The table below lists the Fermi velocity and density of states near the Fermi level of 6 crystals that contain nitrogen, as calculated with PW91 in VASP. Prior to these calculations, the crystal structures had been relaxed with PBEsol. It should be stated that the mean atomic mass follows from the formula alone and is not a calculated quantity.

```json
[
  {"crystal": "ZrHfN2", "structure": "P4/mmm", "mean Fermi velocity (×10⁵ m/s)": 10.056, "mean atomic mass (u)": 74, "DOS within 0.2 eV of the Fermi level (states/eV per atom)": 0.31},
  {"crystal": "ZrNbN2", "structure": "P-6m2", "mean Fermi velocity (×10⁵ m/s)": 4.240, "mean atomic mass (u)": 53, "DOS within 0.2 eV of the Fermi level (states/eV per atom)": 0.38},
  {"crystal": "NbMoN2", "structure": "P-3m1", "mean Fermi velocity (×10⁵ m/s)": 6.126, "mean atomic mass (u)": 54, "DOS within 0.2 eV of the Fermi level (states/eV per atom)": 0.39},
  {"crystal": "VAlAsN", "structure": "P3m1", "mean Fermi velocity (×10⁵ m/s)": 3.007, "mean atomic mass (u)": 42, "DOS within 0.2 eV of the Fermi level (states/eV per atom)": 0.55},
  {"crystal": "Ba2N", "structure": "R-3m", "mean Fermi velocity (×10⁵ m/s)": 2.767, "mean atomic mass (u)": 96, "DOS within 0.2 eV of the Fermi level (states/eV per atom)": 0.66},
  {"crystal": "Nb2CN", "structure": "P3m1", "mean Fermi velocity (×10⁵ m/s)": 3.690, "mean atomic mass (u)": 53, "DOS within 0.2 eV of the Fermi level (states/eV per atom)": 0.69}
]
```

Where the Fermi velocity is higher, the density of states near the Fermi level is usually lower. One departure from the trend concerns NbMoN2 and ZrNbN2. With a Fermi velocity of 6.126 ×10⁵ m/s, NbMoN2 lies above ZrNbN2 at 4.240 ×10⁵ m/s, but its density of states near the Fermi level, 0.39 states/eV per atom, is higher than that of ZrNbN2, 0.38 states/eV per atom.